**Calculated change in volume per atom and distance to the site's neighbours of point defects in crystals that contain platinum**

This table holds calculated change in volume per atom and distance to the site's neighbours for 15 point defects in crystals that contain platinum. The calculations used PET-MAD-S 1.6 as implemented in UPET.

\begin{tabular}{lrrrr}
\hline
crystal & crystal structure & defect & change in volume (\%) & mean distance to neighbours (Å) \\
\hline
YGa3Pt & I-4m2 & Zn-doped, cell of 25 atoms & -0.4 & 2.49 \\
Al2Pt & antifluorite & Si-doped, cell of 24 atoms & -0.5 & 2.52 \\
NiPtAs4 & P2\_1/c & Sn-doped, cell of 24 atoms & 1.5 & 2.57 \\
PdPtSi2 & Pmn2\_1 & Ga-doped, cell of 32 atoms & 0.3 & 2.64 \\
PtSi & Pnma & 25\% Pd, −2\% biaxial strain in the (001) plane & 0.0 & 2.66 \\
Ti2NiPtSi2 & Pmn2\_1 & Pd-doped, cell of 24 atoms & -0.1 & 2.71 \\
NiPtSi2 & P4mm & 12.5\% Pb & 3.8 & 2.81 \\
Pd2Pt & P-3m1 & 11.1\% Pb & 1.7 & 2.82 \\
Nb3Pt & Pm-3n & 25\% Ni & -1.3 & 2.83 \\
In7Pt3 & Im-3m & 7.14\% Ga & -1.5 & 2.84 \\
AlPt3 & Cu3Au type & Pb-doped, cell of 32 atoms & 1.9 & 2.85 \\
Pd3Pt3Si2Ge & Amm2 & 16.7\% Cd & 0.5 & 2.87 \\
Ag3Pt & Cu3Au type & Cd-doped, cell of 32 atoms & 0.2 & 2.88 \\
CaPt2 & cubic Laves & Na-doped, cell of 24 atoms & -0.6 & 3.20 \\
BaPtSi3 & I4mm & Ca-doped, cell of 25 atoms & -2.0 & 3.30 \\
\hline
\end{tabular}

Sorting by the change in volume per atom gives no recognizable order in the distance to the site's neighbours. Zn-doped YGa3Pt sits at the bottom in distance to the site's neighbours with 2.49 Å. Ca-doped BaPtSi3 sits at the top with 3.30 Å.